## Computed values for point defects in crystals that contain silicon: gap between filled and empty levels and maximum atomic spin moment

The table below lists the gap between filled and empty levels and maximum atomic spin moment of 9 point defects in crystals that contain silicon, all calculated with r2SCAN+rVV10 in the unnamed plane-wave code. Before these calculations, the structures had been relaxed with PBEsol.

| crystal | crystal structure | defect | gap between filled and empty levels (eV) | max. spin moment of an atom (μB) |
|---|---|---|---|---|
| Ge2SiN4 | Pm | Si vacancy (site 2 of 2), cell of 41 atoms | 0.00 | 0.774 |
| SiGeO4 | C2 | N-doped, cell of 36 atoms | 1.72 | 0.543 |
| SiGeSnN4 | Cm | Ge vacancy (6-fold site), cell of 27 atoms | 0.00 | 0.503 |
| Sc2Si2O7 | C2/m | Sc vacancy, cell of 32 atoms | 0.28 | 0.463 |
| Mg4Si2GeSnN8 | P1 | Mg vacancy (site 2 of 4), cell of 31 atoms | 0.00 | 0.386 |
| Si2GeSnO8 | C2 | Sb-doped, cell of 48 atoms | 1.11 | 0.206 |
| SiO2 | P6_322 | B-doped, cell of 36 atoms | 0.00 | 0.173 |
| ZnSi2SnO7 | C2 | Sb-doped, cell of 33 atoms | 0.02 | 0.160 |
| LuScSi2O7 | C2 | Lu interstitial, cell of 34 atoms | 0.34 | 0.146 |

The maximum atomic spin moment does not follow the gap between filled and empty levels in any evident way here. The values of maximum atomic spin moment span the interval between the Lu interstitial in LuScSi2O7, at 0.146 μB, and the Si vacancy in Ge2SiN4, at 0.774 μB.